## Table of defect formation energy and density of states near the Fermi level for point defects in crystals that contain titanium

Listed are 10 point defects in crystals that contain titanium with their defect formation energy and density of states near the Fermi level, as calculated by PBEsol in VASP.

```
crystal,crystal structure,defect,defect formation energy (eV),DOS within 0.4 eV of the Fermi level (states/eV per atom)
Ti2CN,P4/mmm,"N vacancy, +1% biaxial strain in the (001) plane, cell of 31 atoms",2.959,0.30
HfTi3Be4Si4,P2/m,"C interstitial, cell of 25 atoms",1.554,0.28
Ti2AlMo,Heusler,"Mo-on-Ti antisite, cell of 32 atoms",0.399,0.66
Zr2HfTiN4,I4/mmm,"Ti-on-Hf antisite, cell of 32 atoms",0.395,0.38
TiTaRu2,P4/mmm,"Ru-on-Ta antisite, cell of 32 atoms",0.314,0.58
TiAl3,Cmmm,"Ti vacancy, cell of 35 atoms",1.763,0.54
TiVO4,P-42_1m,"H interstitial, cell of 25 atoms",-0.269,0.38
Ti4CN3,Cmmm,"N vacancy (site 1 of 2), cell of 31 atoms",2.904,0.35
ZrTiC2,R-3m,"Ti-on-Zr antisite, cell of 28 atoms",0.162,0.17
ZrTiSi2,Pmn2_1,"Si vacancy (next to 2 Si, 4 Ti and 3 Zr), cell of 31 atoms",3.091,0.52
```

Values of the defect formation energy range from -0.269 eV for the H interstitial in TiVO4 to 3.091 eV for the Si vacancy in ZrTiSi2. For the crystals listed, the defect formation energy shows no clear dependence on the density of states near the Fermi level.